Calculated change in volume per atom and distance to the site's neighbours, point defects in crystals that contain nitrogen

15 point defects in crystals that contain nitrogen, each with its change in volume per atom and distance to the site's neighbours. The numbers come from my PET-OMat-S+D3(BJ) calculations in UPET.

| crystal | crystal structure | defect | change in volume (%) | mean distance to neighbours (Å) |
|---|---|---|---|---|
| Sr2SiCN4 | C2/m | B-doped, cell of 32 atoms | -1.220 | 1.35 |
| AgBC4N4 | P-43m | P-doped, cell of 40 atoms | -0.934 | 1.54 |
| CsCSN | Pnma | Al-doped, cell of 32 atoms | 1.715 | 1.80 |
| SiGeSnN4 | Pm | Al-doped, cell of 28 atoms | -2.415 | 1.84 |
| Zn2SiSnN4 | Pc | 25% Al | 0.552 | 1.89 |
| Al2PN | R3m | C-doped, cell of 28 atoms | -0.134 | 1.99 |
| GaN | wurtzite | 6.25% Re | 1.281 | 2.02 |
| Si3N4 | Fd-3m | 16.7% Ce | 17.060 | 2.07 |
| InN | wurtzite | 5.56% Sn | 0.027 | 2.10 |
| MgGa2GeN4 | Pmm2 | Bi-doped, +2% biaxial strain in the (001) plane, cell of 32 atoms | 2.657 | 2.20 |
| ScAlGaN3 | I4mm | 6.67% S, −2% biaxial strain in the (001) plane | 3.460 | 2.32 |
| ScInN2 | Pmm2 | 16.7% C | 1.571 | 2.32 |
| TaNO | P2_1/c | S-doped, cell of 24 atoms | 4.452 | 2.35 |
| Mg2PN3 | Cmc2_1 | 12.5% Sb | 4.846 | 2.43 |
| YSc3InN5 | I4mm | Ge-doped, cell of 50 atoms | 3.056 | 2.53 |

The distance to the site's neighbours is largest for Ge-doped YSc3InN5, with 2.53 Å, and smallest for B-doped Sr2SiCN4, with 1.35 Å. A larger distance to the site's neighbours tends to go with a larger change in volume per atom, though not in every case. InN with 5.56% Sn and Al-doped CsCSN go against this. InN with 5.56% Sn has the larger distance to the site's neighbours (2.10 Å against 1.80 Å), yet its change in volume per atom is smaller: 0.027 % against 1.715 %.